Effective hole mass, effective electron mass and band gap across crystals of three elements

For 11 crystals of three elements we have calculated the effective hole mass, effective electron mass and band gap with revPBE, and the runs were done in FLEUR. The results are tabulated below. The crystal structures had been relaxed beforehand with PBEsol. The mean atomic mass given in the table is simply taken from the formula of each crystal.

| crystal | structure | mean atomic mass (u) | hole mass (mₑ) | electron mass (mₑ) | band gap (eV) |
|---|---|---|---|---|---|
| ZnCdTe2 | P3m1 | 108.25 | 0.24 | 0.09 | 0.99 |
| Zn3CdTe4 | Cm | 102.37 | 0.21 | 0.09 | 1.16 |
| Ca2TeS | P4/mmm | 59.95 | 0.35 | 0.33 | 1.76 |
| Cu4SO | P-43m | 50.37 | 0.36 | 0.18 | 1.17 |
| Ca4TeS3 | Pm-3m | 48.01 | 0.41 | 0.39 | 2.07 |
| Si2SnC3 | I-4m2 | 35.15 | 0.44 | 0.30 | 1.15 |
| Ca4P2O | I4/mmm | 34.04 | 0.55 | 0.30 | 1.28 |
| Mg2PCl | P-6m2 | 28.76 | 0.68 | 0.31 | 1.40 |
| Li4SeS | R-3m | 23.13 | 0.65 | 0.39 | 3.09 |
| Mg4TiN4 | P-43m | 22.35 | 1.33 | 3.13 | 2.41 |
| AlBN2 | R-3m | 16.45 | 0.68 | 0.44 | 2.70 |

On the whole, crystals with a larger effective electron mass also have a larger band gap. The tendency is not without exceptions. Compare Mg4TiN4 and Li4SeS. Although Mg4TiN4 has the larger effective electron mass (3.13 mₑ, with 0.39 mₑ for Li4SeS), its band gap is smaller, at 2.41 eV against 3.09 eV.